I used UPET 0.3.1 with PET-OMAD-S to calculate the shear modulus, volume per atom, transverse speed of sound and longitudinal speed of sound of the 10 crystals of space group Pmn2_1 in this table.

| crystal | shear modulus (GPa) | volume per atom (Å³) | transverse speed of sound (km/s) | longitudinal speed of sound (km/s) |
|---|---|---|---|---|
| AlHO2 | 152.26 | 7.0 | 6.5 | 10.28 |
| GaAlN2 | 106.77 | 10.9 | 4.7 | 8.37 |
| YHO2 | 60.08 | 11.2 | 3.7 | 6.52 |
| MgCdW2O6 | 84.84 | 10.8 | 3.0 | 5.87 |
| TiPdSi2 | 49.95 | 14.1 | 2.8 | 6.00 |
| GaInSe2 | 18.39 | 24.0 | 1.8 | 3.00 |
| Cd2SeS | 15.21 | 26.4 | 1.7 | 3.77 |
| ZnHgSe2 | 19.56 | 25.3 | 1.7 | 3.42 |
| MgHg2S3 | 15.34 | 24.3 | 1.6 | 3.61 |
| Mg2ZnCdHg2Te6 | 12.67 | 32.9 | 1.5 | 3.10 |

- The shear modulus ranges from 12.67 GPa for Mg2ZnCdHg2Te6 to 152.26 GPa for AlHO2.
- Sorting by shear modulus roughly reverses the order by volume per atom, since higher shear moduli tend to come with smaller volumes per atom.
- I note GaAlN2 against MgCdW2O6 as an exception: the shear modulus is 106.77 GPa vs. 84.84 GPa, so the shear modulus of GaAlN2 is higher, while its volume per atom, 10.9 Å³, is larger than the 10.8 Å³ I get for MgCdW2O6.
- Mean shear modulus: 99.06 GPa for the 3 crystals that contain oxygen, 33.98 GPa for the others.